Calculations with PBE in VASP 6.6.1 provide the volume per atom, formation energy and density of the 10 crystals of space group Pm compiled below. With PBE, calculated volumes generally exceed measured values slightly, which makes the densities slightly too low.

```
crystal       volume per atom (Å³)  formation energy (eV/atom)  density (g/cm³)
Ta2NbBiO10                    14.9                     −2.2325              6.6
ZnCdGe2O4                     15.5                     −1.0775              5.2
Si5PbN8                       11.6                     −0.5851              4.7
PdPtGe                        15.6                     −0.4413             13.3
Pd2PtWSi4                     15.1                     −0.4276              9.7
NiPdPt4Ge3                    15.4                     −0.3684             14.0
AlIn3As2P2                    26.4                     −0.2840              4.6
AlIn5SbAs4P                   29.0                     −0.2274              5.0
Si11Sn5                       24.7                      0.1738              3.8
Si6Ge4SnPbC4                  17.3                      0.4075              5.0
```

With 29.0 Å³, AlIn5SbAs4P shows the largest volume per atom of the crystals listed, whereas Si5PbN8 shows the smallest volume per atom, 11.6 Å³. Across the table, formation energy and volume per atom tend to increase together: crystals with a higher formation energy mostly have a larger volume per atom. Pd2PtWSi4 and ZnCdGe2O4 run counter to this trend. The formation energy is −0.4276 eV/atom for Pd2PtWSi4 and −1.0775 eV/atom for ZnCdGe2O4, whereas the volume per atom is 15.1 Å³ and 15.5 Å³, so that the volume per atom of Pd2PtWSi4 is smaller despite its higher formation energy. Another exception is found in NiPdPt4Ge3 relative to PdPtGe: the formation energy is higher for NiPdPt4Ge3 (−0.3684 eV/atom versus −0.4413 eV/atom), whereas the volume per atom is smaller for NiPdPt4Ge3 (15.4 Å³ versus 15.6 Å³).